For 8 point defects in crystals that contain oxygen I calculated the maximum atomic spin moment and gap between filled and empty levels with WC, using FLEUR. The results are in the table. I used structures that had been relaxed beforehand with PBEsol.

```
crystal,crystal structure,defect,max. spin moment of an atom (μB),gap between filled and empty levels (eV)
ZrHfO4,P2_1/m,12.5% F,0.249,0.000
Ca6PtO8,Fm-3m,"Li interstitial, cell of 31 atoms",0.433,0.149
TiO2,Imma,"12.5% N, +3% biaxial strain in the (100) plane",0.481,0.038
ScAlGa2O6,R3,16.7% N,0.494,0.326
SnO2,P4_2/mnm,"Sn vacancy, cell of 23 atoms",0.564,0.000
Sc2O3,P-3m1,5.56% N,0.593,0.172
NiO,R-3m,"Li-doped, cell of 28 atoms",1.322,0.000
BaSnO3,cubic perovskite,25% Fe,3.193,0.000
```

Plotting the gap between filled and empty levels against the maximum atomic spin moment for these crystals gave no clear pattern.